We calculated the Poisson's ratio and volume per atom of 7 crystals of space group Pm-3m. The method was SevenNet-l3i5, and the program was SevenNet. The results are in the table. The mean atomic mass in the table followed directly from each formula.

| crystal | Poisson's ratio | mean atomic mass (u) | volume per atom (Å³) |
|---|---|---|---|
| Te | 0.4272 | 127.6 | 32.67 |
| CoRu2Sn | 0.4314 | 94.9 | 14.62 |
| Se | 0.4378 | 79.0 | 22.61 |
| Ti3InN4 | 0.3173 | 39.3 | 10.51 |
| Hf3InN4 | 0.3383 | 88.3 | 12.06 |
| Zr3InN4 | 0.3226 | 55.6 | 12.56 |
| Ce3ZrO8 | 0.3226 | 53.3 | 13.02 |

The highest Poisson's ratio belonged to Se. It came to 0.4378. The lowest belonged to Ti3InN4, at 0.3173. We saw a tendency in the table. Where the Poisson's ratio was higher, the volume per atom was mostly larger too. An exception appeared with Hf3InN4. Its Poisson's ratio of 0.3383 exceeded the 0.3226 of Ce3ZrO8. Its volume per atom of 12.06 Å³ was nonetheless smaller than that of Ce3ZrO8, which was 13.02 Å³.